The table below lists the mean nearest-neighbour distance, formation energy and minimum direct gap of 16 crystals of four elements, all calculated with PBE in VASP 6.6.1.

```
crystal            mean nearest-neighbour distance (Å)  formation energy (eV/atom)  minimum direct gap (eV)
KLiSnN2 (P-4m2)                                  2.270                     -0.0522                    0.653
Si2GeSn3Se12 (P1)                                2.410                     -0.2562                    1.046
HgPb4Te4Se (R3m)                                 3.108                     -0.3310                    0.872
AlGa2As2P (P3m1)                                 2.432                     -0.4132                    0.768
Cs4TiSnI12 (R-3m)                                3.147                     -1.1603                    0.526
Zn2GePbO6 (R3)                                   1.984                     -1.2568                    0.181
La3AgSiS7 (P6_3)                                 2.440                     -1.6149                    2.101
TaPb2AsO6 (Fm-3m)                                2.195                     -1.6193                    1.138
MgAl2N2F2 (F-43m)                                1.973                     -1.7046                    0.936
La3Ge2N3O4 (Immm)                                2.144                     -1.7716                    0.763
NaAlMo2O8 (P2)                                   1.860                     -2.1675                    2.393
ZrSiGe2O8 (P-1)                                  1.867                     -2.2120                    2.072
Li2ScInO4 (I-4m2)                                2.147                     -2.3449                    3.157
HfTiGe2O8 (I-4)                                  1.858                     -2.3717                    2.590
TiTaGaO6 (P4_2nm)                                1.983                     -2.6127                    1.786
SrSc2SnO6 (R32)                                  2.052                     -2.6919                    1.395
```

Of all entries, Cs4TiSnI12 shows the largest mean nearest-neighbour distance (3.147 Å). At the other end stands HfTiGe2O8, with 1.858 Å. Crystals with a larger mean nearest-neighbour distance tend to have a higher formation energy as well, although the trend is not without exceptions. The trend does not hold for SrSc2SnO6 and NaAlMo2O8. Although the mean nearest-neighbour distance of SrSc2SnO6 is larger (2.052 Å compared with 1.860 Å), its formation energy of -2.6919 eV/atom is lower than the -2.1675 eV/atom of NaAlMo2O8. Although their mean nearest-neighbour distances are almost equal, at 2.410 Å and 2.440 Å, Si2GeSn3Se12 and La3AgSiS7 differ markedly in formation energy: -0.2562 eV/atom against -1.6149 eV/atom. These results do not indicate whether every crystal listed can be made. Some of them exist only on paper.